**Poisson's ratio, Young's modulus and effective hole mass of crystals that contain scandium**

The table lists Poisson's ratio, Young's modulus and effective hole mass for 9 crystals that contain scandium, calculated with PBEsol in VASP 6.6.1.

```
crystal	structure	Poisson's ratio	Young's modulus (GPa)	hole mass (mₑ)
Sc2InN3	P-3m1	0.2444	310.1	0.394
YSc2InN4	R-3m	0.2408	297.7	0.405
ScZnAlSnN4	Pm	0.3258	163.1	0.438
Y2ScInN4	Cm	0.2511	261.4	0.565
ScPb2SbO6	P4/mmm	0.2713	216.8	0.588
Y2ScAlO6	P-6m2	0.3052	200.2	1.406
ScAsO4	Cmmm	0.2748	267.9	1.773
LuYScAlO6	R3	0.2995	205.5	1.859
ScInCdO4	R3m	0.3858	100.2	2.141
```

The largest value of effective hole mass is found for ScInCdO4, the smallest for Sc2InN3. The two values are 2.141 mₑ and 0.394 mₑ. In general, where the effective hole mass is larger, the Poisson's ratio is higher too. The tendency does not hold for ScAsO4 compared with ScZnAlSnN4. Although the effective hole mass of ScAsO4 is larger (1.773 mₑ against 0.438 mₑ), its Poisson's ratio, 0.2748, is lower than the 0.3258 of ScZnAlSnN4.